Crystals that contain chlorine: band gaps

We calculated the band gaps of 6 crystals that contain chlorine with HSE03, using the unnamed plane-wave code. The results are collected in the table. Structure relaxation had been done in advance, with PBE+D3(BJ). We did not compute the mean atomic mass. It was obtained from the chemical formula.

```
crystal	band gap (eV)	mean atomic mass (u)
MgCl2 (R-3m)	6.75	31.74
Sb2Br3Cl3 (Pm)	3.48	73.70
Ir2Br3Cl3 (Pm)	2.26	91.31
Zn6P3BrCl2 (P31m)	0.37	53.00
Zn6Bi3BrCl2 (P31m)	0.00	97.50
Zn6Sb3BrCl2 (P31m)	0.00	75.70
```

Averaged over the 3 crystals that contain zinc, the band gap was 0.12 eV. For the remaining crystals the mean was 4.16 eV. There was a general trend in the table for the mean atomic mass to be lower when the band gap was larger. Comparing Sb2Br3Cl3 with Zn6P3BrCl2 gave an exception. Sb2Br3Cl3 had a larger band gap, 3.48 eV against 0.37 eV, and still a mean atomic mass that was higher, 73.70 u against 53.00 u.